**Computed mean nearest-neighbour distance, minimum direct gap, formation energy and effective hole mass for crystals of space group P3m1 that contain tellurium**

Calculations with r2SCAN, run in VASP, supply the mean nearest-neighbour distance, minimum direct gap, formation energy and effective hole mass of the 19 crystals of space group P3m1 that contain tellurium in the table.

| crystal | mean nearest-neighbour distance (Å) | minimum direct gap (eV) | formation energy (eV/atom) | hole mass (mₑ) |
|---|---|---|---|---|
| Zn8TeSe3S4 | 2.384 | 0.8 | -0.84 | 0.329 |
| Zn3Cd3TeS5 | 2.412 | 0.7 | -0.78 | 0.318 |
| Zn6Te2Se3S | 2.458 | 0.9 | -0.73 | 0.311 |
| Zn6Te3Se2S | 2.486 | 0.9 | -0.68 | 0.301 |
| Mg8TeSe3S4 | 2.501 | 1.9 | -1.48 | 0.491 |
| Zn2CdTeSe2 | 2.538 | 0.3 | -0.66 | 0.223 |
| Mg6Te2Se3S | 2.579 | 2.2 | -1.33 | 0.552 |
| Mg4Te2SeS | 2.597 | 2.3 | -1.27 | 0.558 |
| Mg3Zn3Te5S | 2.619 | 1.9 | -0.87 | 0.379 |
| Mg3Zn3Te5Se | 2.657 | 1.4 | -0.81 | 0.379 |
| Zn3HgTe4 | 2.672 | 0.8 | -0.45 | 0.224 |
| Zn5SnTe6 | 2.677 | 1.1 | -0.45 | 0.356 |
| Mg3Te2Se | 2.679 | 2.5 | -1.17 | 0.616 |
| Cd6Te3Se2S | 2.690 | 0.5 | -0.63 | 0.252 |
| Ge5SnTeSe5 | 2.696 | 0.6 | -0.18 | 0.454 |
| MgPbTeSe | 2.723 | 2.1 | -0.77 | 0.496 |
| MgZnCd2Te4 | 2.755 | 1.5 | -0.67 | 0.303 |
| ZnCd2HgTe4 | 2.771 | 0.7 | -0.45 | 0.159 |
| Ge2SnTe2Se | 2.821 | 0.7 | -0.15 | 0.203 |

- Of all entries, Ge2SnTe2Se shows the highest formation energy (-0.15 eV/atom), while Mg8TeSe3S4 shows the lowest (-1.48 eV/atom).
- Crystals with a larger minimum direct gap tend to have a lower formation energy.
- One exception involves Zn5SnTe6 and Zn3Cd3TeS5. Although Zn5SnTe6 has the larger minimum direct gap, with 1.1 eV against 0.7 eV, its formation energy of -0.45 eV/atom is higher than that of Zn3Cd3TeS5, -0.78 eV/atom.